Oxygen vacancies in crystals that contain oxygen: defect formation energy and outward shift of the neighbours

Let's start with the table. It has 7 oxygen vacancies in crystals that contain oxygen, and the defect formation energy and outward shift of the neighbours for each come from calculations with PBE in SIESTA.

```
crystal,crystal structure,defect,defect formation energy (eV),mean outward shift of neighbours (Å)
ZrHf3O8,Amm2,"O vacancy (site 2 of 6), cell of 23 atoms",6.323,-0.06
MgZnO2,P3m1,"O vacancy (next to 3 Mg and 1 Zn), cell of 35 atoms",5.331,-0.07
ReW2O9,Cmmm,"O vacancy (site 3 of 4), cell of 23 atoms",4.134,0.09
Zn2CdO3,P3m1,"O vacancy (next to 4 Zn), cell of 23 atoms",4.029,-0.11
Li2CuO2,Immm,"O vacancy, cell of 24 atoms",2.354,0.06
HfO2,P2_1/c,"O vacancy (4-fold site), cell of 23 atoms",1.047,-0.01
ZrO2,P4_2/nmc,"O vacancy, cell of 23 atoms",0.718,-0.06
```

Defect formation energy and outward shift of the neighbours don't seem to be connected in any clear way for these crystals. For outward shift of the neighbours, the two ends are the O vacancy in ReW2O9 at 0.09 Å and the O vacancy in Zn2CdO3 at −0.11 Å.